Calculated gap between filled and empty levels, change in volume per atom and distance to the site's neighbours for germanium-doped crystals that contain sulfur

The table lists gap between filled and empty levels, change in volume per atom and distance to the site's neighbours for 10 germanium-doped crystals that contain sulfur. All values were calculated with r2SCAN in the unnamed code.

| crystal | crystal structure | defect | gap between filled and empty levels (eV) | change in volume (%) | mean distance to neighbours (Å) |
|---|---|---|---|---|---|
| Cu2ZnSnS4 | I-4 | Ge-doped, cell of 32 atoms | 0.28 | 2.234 | 2.574 |
| SnS2 | Fd-3m | Ge-doped, cell of 48 atoms | 1.39 | -1.040 | 2.444 |
| ZnHgSiS4 | I-4 | Ge-doped, cell of 56 atoms | 2.17 | 0.322 | 2.220 |
| Ga2Ag2TeS3 | C2 | Ge-doped, cell of 32 atoms | 0.00 | 1.076 | 2.486 |
| ZnAg2SiS4 | Pc | Ge-doped, cell of 32 atoms | 2.04 | 0.810 | 2.227 |
| In2Ag2Se3S | C2 | Ge-doped, cell of 32 atoms | 0.00 | -0.561 | 2.494 |
| In4CdSb4S | R3m | Ge-doped, cell of 30 atoms | 0.00 | -1.398 | 2.616 |
| ZnS | P6_3mc | Ge-doped, cell of 36 atoms | 1.65 | 1.998 | 2.575 |
| CdCu2SiS4 | Pmn2_1 | Ge-doped, cell of 32 atoms | 1.25 | 0.906 | 2.241 |
| Ga4CdBi4S | Cm | Ge-doped, cell of 30 atoms | 0.00 | 0.850 | 2.785 |

Ge-doped Ga4CdBi4S has the largest distance to the site's neighbours in the table, 2.785 Å. Ge-doped ZnHgSiS4 has the smallest distance to the site's neighbours, 2.220 Å. Sort the rows by distance to the site's neighbours, and the gap between filled and empty levels mostly falls. Compare Ge-doped ZnS with Ge-doped Ga2Ag2TeS3. The distance to the site's neighbours is 2.575 Å for Ge-doped ZnS and 2.486 Å for Ge-doped Ga2Ag2TeS3. The gap between filled and empty levels is 1.65 eV and 0.00 eV. So Ge-doped ZnS has the larger distance to the site's neighbours and yet the larger gap between filled and empty levels. Ge-doped Cu2ZnSnS4 and Ge-doped ZnS match in distance to the site's neighbours (2.574 Å, 2.575 Å) but not in gap between filled and empty levels (0.28 eV, 1.65 eV). Of the crystals, 3 contain silicon. Their mean distance to the site's neighbours is 2.229 Å, against 2.568 Å for the others.